**Phosphorus-doped crystals and their distance to the site's neighbours, change in volume per atom and maximum gap near the Fermi level**

This section reports the distance to the site's neighbours, change in volume per atom and maximum gap near the Fermi level of 10 phosphorus-doped crystals. The values were computed at the r2SCAN level using VASP.

| crystal | crystal structure | defect | mean distance to neighbours (Å) | change in volume (%) | max. gap near the Fermi level (eV) |
|---|---|---|---|---|---|
| Be2C | antifluorite | P-doped, cell of 24 atoms | 2.0869 | 8.51 | 0.8 |
| NaO | P-62m | P-doped, cell of 36 atoms | 1.6448 | 6.16 | 1.0 |
| Rb3NbO8 | I-42m | P-doped, cell of 24 atoms | 1.6457 | 5.86 | 1.7 |
| GeC | P3m1 | P-doped, cell of 30 atoms | 2.2557 | 3.87 | 1.9 |
| SnC | P6_3mc | P-doped, cell of 32 atoms | 2.4666 | 3.71 | 0.7 |
| SiO2 | P4_12_12 | P-doped, cell of 48 atoms | 1.5323 | 1.14 | 6.1 |
| AlAs | zinc blende | P-doped, cell of 54 atoms | 2.5243 | 0.31 | 0.5 |
| SiGe | wurtzite | P-doped, cell of 48 atoms | 2.3476 | -0.52 | 0.5 |
| Si7Sn | P-4m2 | P-doped, cell of 32 atoms | 2.3483 | -0.73 | 0.2 |
| MgHgSe2 | R3m | P-doped, cell of 28 atoms | 2.4630 | -0.92 | 0.7 |

The maximum gap near the Fermi level ranges from 0.2 eV for P-doped Si7Sn to 6.1 eV for P-doped SiO2. The table shows a tendency for the maximum gap near the Fermi level to decrease as the distance to the site's neighbours increases.

The tendency does not hold for P-doped GeC and P-doped NaO. Of the two, P-doped GeC has the larger distance to the site's neighbours, at 2.2557 Å compared with 1.6448 Å. Its maximum gap near the Fermi level, however, is larger: 1.9 eV compared with 1.0 eV. The 3 crystals that contain oxygen have a mean maximum gap near the Fermi level of 2.9 eV. For the others, the mean is 0.8 eV.